**Computed volume per atom, density and formation energy of crystals of space group Cm**

Here are 19 crystals of space group Cm with their volume per atom, density and formation energy, calculated with LDA using SIESTA. Unlike the other columns, the mean atomic mass is simply worked out from the formula.

```
crystal	volume per atom (Å³)	density (g/cm³)	mean atomic mass (u)	formation energy (eV/atom)
CdPbS2	22.163	7.2	95.93	-0.665
ScGa3O6	10.303	5.6	35.01	-2.610
NbWI2N2	17.796	8.7	93.09	-0.470
Ga6Sb2As3P	20.233	6.3	76.47	-0.016
TaMoSe4	20.002	8.2	98.80	-0.746
Al2GaIn5As2P6	23.805	4.5	64.59	-0.289
Ta2PdP3F3	15.114	7.5	68.69	-1.338
Ga3SbAs2	24.275	5.5	80.13	-0.242
Ga4AsN3	13.651	6.0	49.48	-0.513
AlGa2InAs4	23.819	5.1	72.62	-0.321
Ir2WMoO10	12.673	7.7	58.87	-1.728
Pt3TeSe4S	20.299	9.6	117.86	-0.371
InB4Sb5	20.286	6.3	76.69	0.421
TaWMo2Se8	19.861	8.3	99.04	-0.675
AlGa5As2N4	14.067	5.7	48.46	-0.630
Ga4SbAs3	23.863	5.4	78.18	-0.242
TaNbW2As8	17.132	10.0	103.41	-0.307
Sc4AlInN6	10.750	5.2	33.81	-1.975
Si2Ge2Sn	23.310	4.6	64.03	0.067
```

There is a tendency for a larger volume per atom to come with a higher formation energy. CdPbS2 and TaNbW2As8 go the other way. The volume per atom is 22.163 Å³ for CdPbS2 and 17.132 Å³ for TaNbW2As8, so larger for CdPbS2, but the formation energy of CdPbS2 is lower, -0.665 eV/atom against -0.307 eV/atom.